The following band gaps of 19 crystals that contain oxygen come from calculations I ran in SIESTA 5.4.2 with LDA. The geometries come from a prior relaxation with r2SCAN. The mean atomic mass needs no calculation. I derived it from the formula of each crystal.

| crystal | structure | mean atomic mass (u) | band gap (eV) |
|---|---|---|---|
| SiGeSn2O8 | Immm | 38.84 | 1.26 |
| ZrTiO4 | I-4m2 | 33.85 | 2.15 |
| BaSr2Nb2O8 | R3m | 48.18 | 4.15 |
| Y2GaTlO6 | R3 | 54.79 | 1.55 |
| CoHO2 | Pnnm | 22.98 | 0.37 |
| Sr2ZrHfO6 | Fm-3m | 54.09 | 3.34 |
| TaFePb2O6 | P4/mmm | 74.72 | 0.00 |
| Sr3Zr2HfO9 | P4/mmm | 51.19 | 3.23 |
| V3WO8 | Cmmm | 38.72 | 0.00 |
| HfTi2VO8 | C222 | 37.76 | 0.00 |
| KSrZrNbO6 | P4/nmm | 40.68 | 0.91 |
| Zr3HfO8 | I4/mmm | 48.35 | 3.25 |
| Sr2NiWO6 | I4/m | 51.38 | 0.53 |
| ZrHf3C3O | Pmmm | 84.84 | 0.00 |
| Ba2TiSnO6 | Fm-3m | 53.72 | 2.72 |
| SrSnO3 | I4/mcm | 50.87 | 1.56 |
| Zr4HfO10 | R-3m | 46.89 | 3.24 |
| CaTa2Bi2O9 | I4/mmm | 68.85 | 1.95 |
| Ba2NbFeO6 | Fm-3m | 51.94 | 0.00 |

In this set, knowing the band gap of a crystal tells little about its mean atomic mass.